## Computed density and maximum atomic spin moment for a set of crystals of four elements

This table gathers calculated values of the density and maximum atomic spin moment for 15 crystals of four elements. All of them come from PBEsol calculations run in VASP.

```
crystal,density (g/cm³),max. spin moment of an atom (μB)
BaEuHf2O6 (P4/mmm),8.8,6.7
ScFeBi2O6 (R3),7.9,3.9
MnFe2Ni7Pd2 (P4mm),9.5,3.4
Al4FeHgS8 (F-43m),4.0,3.2
Li2VMn3O8 (R-3m),4.5,2.5
SrFeCO2 (P4/mmm),5.4,2.0
CoNi4Pd2Pt (P4mm),12.0,1.9
CoNiPt4Ru2 (R-3m),16.4,1.7
Sr2ZrFeO6 (Fm-3m),5.8,1.7
ZnCo3NiCu3 (P-6m2),9.2,1.5
Ti4Fe2CN (P-3m1),5.9,0.9
KTiSeO (Pmm2),3.3,0.8
ZnCd2CuO4 (Amm2),6.6,0.6
SrCoNO2 (P4/mmm),5.8,0.4
HfTi2NbO8 (P2),5.5,0.2
```

Sorting the table by density does not bring the maximum atomic spin moment into any recognisable order. Among all entries, BaEuHf2O6 shows the largest maximum atomic spin moment and HfTi2NbO8 the smallest maximum atomic spin moment, with values of 6.7 μB and 0.2 μB respectively. For the 3 entries that contain titanium, the maximum atomic spin moment averages 0.6 μB, compared with 2.5 μB for all other entries.